The table lists the ionisation energy and minimum direct gap of 14 films that contain germanium, calculated with HSE06@PBE in GPAW. The crystal structures had been relaxed beforehand with r2SCAN.

```
crystal            crystal structure              film  ionisation energy (eV)  minimum direct gap (eV)
Si3Ge2(001)                     C2/m  10.7 Å, H-capped                   5.201                     1.97
HfGeO4(100)                     Cmmm            12.9 Å                   9.120                     2.92
CsGeCl3(11-20)                   R3m             7.7 Å                   6.411                     4.12
SiGeO4(001)                     P2/c             9.3 Å                   8.715                     5.35
MgGeN2(11-20)                    R3m             4.8 Å                   6.010                     1.86
GeSnO4(100)                    I-4m2             7.8 Å                   8.099                     3.66
Si3Ge2Sn(11-20)                 P3m1   4.0 Å, H-capped                   5.379                     2.72
SiGe4(100)                      C2/m  11.5 Å, H-capped                   4.878                     1.79
SiGe(110)                zinc blende   7.8 Å, H-capped                   4.889                     1.85
GeSn2Te2Se(11-20)               P3m1             4.3 Å                   5.034                     1.61
SiGe2(100)                      Imma   4.0 Å, H-capped                   5.326                     2.86
GeO2(100)                     rutile            11.1 Å                   9.729                     3.91
ZrGeO4(001)                   I4_1/a             5.3 Å                   8.674                     5.71
Ge2SnO6(001)                    C2/c             5.3 Å                   8.208                     3.08
```

The minimum direct gap of ZrGeO4(001), 5.71 eV, is the largest in the table, and that of GeSn2Te2Se(11-20), 1.61 eV, is the smallest. A larger minimum direct gap mostly goes with a higher ionisation energy. A counterexample is CsGeCl3(11-20), whose minimum direct gap of 4.12 eV is larger than the 2.92 eV of HfGeO4(100), while its ionisation energy, 6.411 eV, is lower than the 9.120 eV found for HfGeO4(100).